Calculated degrees of spin polarisation near the Fermi level of crystals that contain nickel

The table lists the degrees of spin polarisation near the Fermi level of 14 crystals that contain nickel, which we calculate with LDA in SIESTA 5.4.2. A relaxation with r2SCAN provides the crystal structures for these calculations. We add the mean atomic mass from the formula. It is not a result of the calculations.

```
crystal,degree of spin polarisation (%),mean atomic mass (u)
BaNi3O4 (Cmmm),44.51,47.18
CaNiO2 (P4/mmm),53.94,32.69
Mn6AlNi (Pm-3),33.25,51.91
Ni4Pd (C2/m),80.49,68.24
CoNi6Pd (P4/mmm),74.53,64.69
Al2Ni2Cu3Ag3 (Pm),12.01,68.56
Mn2Ni5Pt (P4/mmm),14.24,74.80
MnFeCo2Ni4 (Pmm2),10.53,57.93
Co6NiRh (Pmm2),38.85,64.40
NaNiO2 (C2/m),73.01,28.42
CoNiPd4Sn2 (Pmmm),79.34,97.59
MnNi3 (Cu3Au type),14.66,57.75
Ni7Sb (Fm-3m),50.11,66.58
Fe5Co2Ni2Pt (P4mm),68.44,70.96
```

The degree of spin polarisation near the Fermi level ranges from 10.53 % for MnFeCo2Ni4 to 80.49 % for Ni4Pd. Sorting by degree of spin polarisation near the Fermi level leaves the mean atomic mass without a clear pattern.